Maximum zone-centre phonon frequency without LO shift and Young's modulus of crystals of space group Pm

I calculated the maximum zone-centre phonon frequency without LO shift and Young's modulus of 13 crystals of space group Pm with PET-OMat-S, using UPET 0.3.1, and collected the results in the table below.

```
crystal	max. phonon at Γ, no LO shift (cm⁻¹)	Young's modulus (GPa)
Ce2Br3Cl3	201	35
CoNi2RuGe4	279	173
Zn2Hg2TeSeS2	281	50
AlIn7Sb2As6	314	61
Ni3PdSi2Sn2	351	106
Pd3PtSi3Ge	359	146
Ni2PdIrSi2Ge2	366	166
PtIrSiGe	388	192
Co3PtSi4	438	217
Zr3CoNi4Si4	445	178
Hf2VNiSi4	459	140
HfV3Si3Ge	461	193
TiTa2Nb3C6	652	425
```

I see a tendency for crystals with a higher Young's modulus to have a higher maximum zone-centre phonon frequency without LO shift too, with some exceptions. This does not hold for CoNi2RuGe4 and Ni3PdSi2Sn2: CoNi2RuGe4 has the higher Young's modulus of the two, 173 GPa against 106 GPa, and still the lower maximum zone-centre phonon frequency without LO shift, 279 cm⁻¹ against 351 cm⁻¹. I see the same kind of exception for PtIrSiGe and Hf2VNiSi4. With 192 GPa, PtIrSiGe has a higher Young's modulus than Hf2VNiSi4 with 140 GPa, but its maximum zone-centre phonon frequency without LO shift of 388 cm⁻¹ is lower than the 459 cm⁻¹ of Hf2VNiSi4. The Young's modulus is highest for TiTa2Nb3C6, at 425 GPa, and lowest for Ce2Br3Cl3, at 35 GPa.

Some of the crystals in this data set exist only on paper, and calculations like these do not show which of them can be made.